## Table of densities of states near the Fermi level for crystals that contain tin

This entry collects the densities of states near the Fermi level of 13 crystals that contain tin. The values are results of LDA calculations performed with VASP. The crystal structures had previously been relaxed with PBEsol, and these calculations were made on the relaxed structures. The column of mean atomic mass is derived from the chemical formulae rather than from the calculations.

| crystal | structure | DOS within 0.2 eV of the Fermi level (states/eV per atom) | mean atomic mass (u) |
|---|---|---|---|
| CuAuSn2 | Imm2 | 0.3 | 124.5 |
| Ni3Ag3Sn2 | Pmm2 | 0.6 | 92.1 |
| NbSnPb2O6 | P4/mmm | 0.4 | 72.2 |
| Cu3AuSn4 | C2/m | 0.3 | 107.8 |
| CoSn2 | I4/mcm | 0.5 | 98.8 |
| AlCu6Sn | Pmm2 | 0.3 | 65.9 |
| Co2CuAg3Sn2 | Amm2 | 0.9 | 92.8 |
| GeSnP2 | I-42d | 0.3 | 63.3 |
| Cu3Ag3Sn2 | Amm2 | 0.3 | 94.0 |
| Si2GeSnP4 | I-4 | 0.4 | 46.4 |
| NbSn2SbO6 | Pmm2 | 0.2 | 54.8 |
| Co3Cu3Sn2 | R-3m | 1.1 | 75.6 |
| Zr3Nb3SnSb | R3 | 1.4 | 99.1 |

For the crystals listed, knowledge of the density of states near the Fermi level gives little indication of the mean atomic mass. At the upper end of the range in density of states near the Fermi level stands Zr3Nb3SnSb, with 1.4 states/eV per atom. At the lower end stands NbSn2SbO6, with 0.2 states/eV per atom. Of the crystals listed, 3 contain cobalt. Their mean density of states near the Fermi level is 0.8 states/eV per atom, compared with 0.5 states/eV per atom for the others.